We look at 16 crystals of space group Pm. The table gives their density and mean nearest-neighbour distance. The values were calculated in MACE with MACE-MPA-0+D3(BJ).

```
crystal        density (g/cm³)  mean nearest-neighbour distance (Å)
ZrHfS6                   4.741                                 2.34
LiInBiSb7Te14            6.638                                 3.00
GaAl3N4                  4.012                                 1.90
In4Se3S                  5.138                                 2.61
GaIn5Sb3AsP2             5.353                                 2.61
MgCd3O4                  5.768                                 2.10
Bi2TeSeS                 7.419                                 2.89
Cd5HgS6                  5.192                                 2.54
Al3GaIn4As2P6            4.178                                 2.44
Rb2Se2SN2O3              3.054                                 1.80
WMoSeS3                  6.845                                 2.43
CdGeI4                   5.415                                 2.99
Ga2PN                    4.978                                 2.07
ZrSi4GeN8                3.912                                 1.76
ZrHfTi2S8                4.682                                 2.48
Ga4Sb2AsP                5.234                                 2.46
```

As a rule, the mean nearest-neighbour distance is larger in the crystals whose density is higher. The rule is not strict. Not every pair follows the trend. Take WMoSeS3 and In4Se3S, with a density of 6.845 g/cm³ and 5.138 g/cm³. The mean nearest-neighbour distance values are 2.43 Å and 2.61 Å. So the mean nearest-neighbour distance of WMoSeS3 is smaller, against the trend.

Split the table in two. The 4 crystals that contain nitrogen have a mean density of 3.989 g/cm³. The rest have 5.550 g/cm³. Of all the crystals, Bi2TeSeS has the highest density. It is 7.419 g/cm³. At the other end stands Rb2Se2SN2O3, with 3.054 g/cm³.

The calculations say nothing about whether each crystal can actually be made. Some of them exist only on paper.